## Calculated values of volume per atom, effective electron mass and formation energy for crystals that contain lithium

Using the unnamed code, we computed the volume per atom, effective electron mass and formation energy of 10 crystals that contain lithium at the PBEsol level. The results are listed in the table. Unlike the other columns, the mean atomic mass does not result from the calculations and is obtained from the formula alone.

\begin{tabular}{lrrrrr}
\hline
crystal & structure & volume per atom (Å³) & mean atomic mass (u) & electron mass (mₑ) & formation energy (eV/atom) \\
\hline
NaLi4F5 & I4/mmm & 9.14 & 15 & 0.8 & -2.86 \\
RbLiTaNbO6 & R3m & 12.82 & 46 & 0.8 & -2.59 \\
Sr3LiAsO6 & R-3c & 12.85 & 40 & 0.4 & -2.44 \\
Li4Mg2SiGeO8 & Pm & 10.47 & 19 & 0.5 & -2.43 \\
Li2ClF & P4/mmm & 12.70 & 17 & 0.5 & -2.25 \\
Li8SeS3O16 & P1 & 12.13 & 17 & 1.7 & -1.86 \\
LiAl2AgSe4 & I-4 & 23.43 & 61 & 0.2 & -0.82 \\
Li2HgSiSe4 & Aem2 & 23.91 & 70 & 0.2 & -0.71 \\
LiGa3As2Se2 & P-4m2 & 22.79 & 65 & 0.1 & -0.59 \\
Li2Al3AgTe6 & P31m & 26.05 & 81 & 0.3 & -0.46 \\
\hline
\end{tabular}

Values of the formation energy span the interval between −2.86 eV/atom, found for NaLi4F5, and −0.46 eV/atom, found for Li2Al3AgTe6. The formation energy and the volume per atom are positively correlated: where the formation energy is higher, the volume per atom is usually larger too. This trend is not without exceptions. Li8SeS3O16 has a higher formation energy than Sr3LiAsO6 (−1.86 eV/atom against −2.44 eV/atom), yet its volume per atom is smaller (12.13 Å³ against 12.85 Å³). For the 4 crystals that contain selenium, we obtain a mean formation energy of −0.99 eV/atom, while the rest average −2.17 eV/atom.